### Crystals that contain silicon compared by volume per atom and formation energy

The table below lists the volume per atom and formation energy of 9 crystals that contain silicon, all calculated with PET-MAD-S 1.6+D3(BJ) in UPET.

```
crystal                volume per atom (Å³)  formation energy (eV/atom)
ZrSi4GeN8 (F-43m)                      9.30                      -1.011
GeSiC2 (P-4m2)                        11.02                      -0.014
TiSiC2 (P6_3mc)                       11.61                      -0.260
Zr2Zn4SiGeN8 (P1)                     11.99                      -0.903
Si2CN4 (Aea2)                         13.05                      -0.834
TiPtSi (half-Heusler)                 16.61                      -1.036
ZrPtSi (half-Heusler)                 18.75                      -1.116
BaSrSi4 (C222_1)                      23.85                      -0.453
SiSeS (Ima2)                          26.39                      -0.659
```

Knowing the volume per atom of a crystal here tells you little about its formation energy. Taking the 3 crystals that contain carbon on their own, their formation energy averages -0.369 eV/atom. For the remaining crystals the mean is -0.863 eV/atom.